Formation energy, maximum zone-centre phonon frequency without LO shift and band gap of crystals that contain tungsten

Below are PBE+D3(BJ) values of formation energy, maximum zone-centre phonon frequency without LO shift and band gap for 18 crystals that contain tungsten, obtained with VASP.

```json
[
  {"crystal": "WMoO4 (Cm)", "formation energy (eV/atom)": -1.91, "max. phonon at Γ, no LO shift (cm⁻¹)": 709.63, "band gap (eV)": 0.8},
  {"crystal": "WMoS2O2 (P-6m2)", "formation energy (eV/atom)": -1.30, "max. phonon at Γ, no LO shift (cm⁻¹)": 663.14, "band gap (eV)": 0.0},
  {"crystal": "WS2 (R3m)", "formation energy (eV/atom)": -0.95, "max. phonon at Γ, no LO shift (cm⁻¹)": 431.33, "band gap (eV)": 0.9},
  {"crystal": "WMo3Se3S5 (Pm)", "formation energy (eV/atom)": -0.86, "max. phonon at Γ, no LO shift (cm⁻¹)": 438.56, "band gap (eV)": 0.7},
  {"crystal": "W2SeS3 (Pmm2)", "formation energy (eV/atom)": -0.84, "max. phonon at Γ, no LO shift (cm⁻¹)": 429.69, "band gap (eV)": 0.9},
  {"crystal": "WMoSe2S2 (R3m)", "formation energy (eV/atom)": -0.79, "max. phonon at Γ, no LO shift (cm⁻¹)": 439.21, "band gap (eV)": 0.6},
  {"crystal": "WSeS (P6_3mc)", "formation energy (eV/atom)": -0.75, "max. phonon at Γ, no LO shift (cm⁻¹)": 416.24, "band gap (eV)": 0.8},
  {"crystal": "NbWSe4 (P-6m2)", "formation energy (eV/atom)": -0.69, "max. phonon at Γ, no LO shift (cm⁻¹)": 314.86, "band gap (eV)": 0.0},
  {"crystal": "TaNbW2Se8 (P-6m2)", "formation energy (eV/atom)": -0.68, "max. phonon at Γ, no LO shift (cm⁻¹)": 314.15, "band gap (eV)": 0.0},
  {"crystal": "WMoSe4 (Pmma)", "formation energy (eV/atom)": -0.62, "max. phonon at Γ, no LO shift (cm⁻¹)": 338.36, "band gap (eV)": 0.8},
  {"crystal": "WSi2 (I4/mmm)", "formation energy (eV/atom)": -0.47, "max. phonon at Γ, no LO shift (cm⁻¹)": 454.02, "band gap (eV)": 0.0},
  {"crystal": "WTeS (P-6m2)", "formation energy (eV/atom)": -0.43, "max. phonon at Γ, no LO shift (cm⁻¹)": 402.76, "band gap (eV)": 0.0},
  {"crystal": "Cu2WSe2S2 (Cmm2)", "formation energy (eV/atom)": -0.33, "max. phonon at Γ, no LO shift (cm⁻¹)": 437.20, "band gap (eV)": 0.9},
  {"crystal": "WTeSe (R3m)", "formation energy (eV/atom)": -0.28, "max. phonon at Γ, no LO shift (cm⁻¹)": 275.74, "band gap (eV)": 0.7},
  {"crystal": "W2Te3Se (P3m1)", "formation energy (eV/atom)": -0.17, "max. phonon at Γ, no LO shift (cm⁻¹)": 274.49, "band gap (eV)": 0.6},
  {"crystal": "WPBr (R3m)", "formation energy (eV/atom)": -0.17, "max. phonon at Γ, no LO shift (cm⁻¹)": 398.49, "band gap (eV)": 0.0},
  {"crystal": "WP2 (I4/mmm)", "formation energy (eV/atom)": -0.14, "max. phonon at Γ, no LO shift (cm⁻¹)": 351.57, "band gap (eV)": 0.0},
  {"crystal": "WGe2 (I4/mmm)", "formation energy (eV/atom)": -0.03, "max. phonon at Γ, no LO shift (cm⁻¹)": 272.08, "band gap (eV)": 0.0}
]
```

Extremes of maximum zone-centre phonon frequency without LO shift: WMoO4 at 709.63 cm⁻¹ and WGe2 at 272.08 cm⁻¹. Crystals with a higher formation energy mostly have a lower maximum zone-centre phonon frequency without LO shift. The trend does not hold for WSi2 and W2SeS3: with a higher formation energy (−0.47 eV/atom against −0.84 eV/atom), WSi2 has a higher maximum zone-centre phonon frequency without LO shift (454.02 cm⁻¹ against 429.69 cm⁻¹).

Measured band gaps are usually larger than those calculated with PBE+D3(BJ).